VASP 6.6.1 calculations with HSE06 gave the ionisation energy and electron affinity of the 13 films that contain caesium in the table. Before the property calculations, each structure was relaxed with PBEsol.

| crystal | crystal structure | film | ionisation energy (eV) | electron affinity (eV) |
|---|---|---|---|---|
| Cs2IF(100) | P4/mbm | 17.4 Å | 3.933 | 0.8 |
| CsF(110) | rock salt | 17.1 Å | 6.557 | 0.8 |
| Cs2KI3(001) | – | 10 Å, Cs at the surface | 5.457 | 0.9 |
| CsHF2(100) | – | 9 Å, F at the surface | 9.052 | 0.9 |
| CsI(001) | rock salt | 3.8 Å | 6.029 | 1.3 |
| CsKZn2P2(11-20) | – | 8 Å, Cs at the surface | 3.404 | 1.4 |
| CsRbSnF6(11-20) | P3m1 | 6.2 Å | 9.486 | 1.9 |
| CsRbTiF6(11-20) | P3m1 | 6.0 Å | 9.223 | 2.1 |
| CsPbI3(010) | Pnma | 9.5 Å | 6.197 | 2.7 |
| Cs2Ga2Br3Cl3(110) | Fmm2 | 15.0 Å | 5.897 | 4.2 |
| Cs2WBr2Cl4(110) | – | 7 Å, Br at the surface | 4.816 | 4.4 |
| Cs2WI2Cl4(110) | – | 7 Å, I at the surface | 4.813 | 4.5 |
| Cs2PtI2Br4(110) | – | 8 Å, I at the surface | 6.295 | 4.5 |

Of all entries, CsRbSnF6(11-20) reaches the highest ionisation energy, 9.486 eV, while CsKZn2P2(11-20) has the lowest ionisation energy, 3.404 eV. No pattern connecting electron affinity and ionisation energy emerges from this table. Mean ionisation energy: 7.650 eV for the 5 crystals that contain fluorine, 5.364 eV for the remaining ones.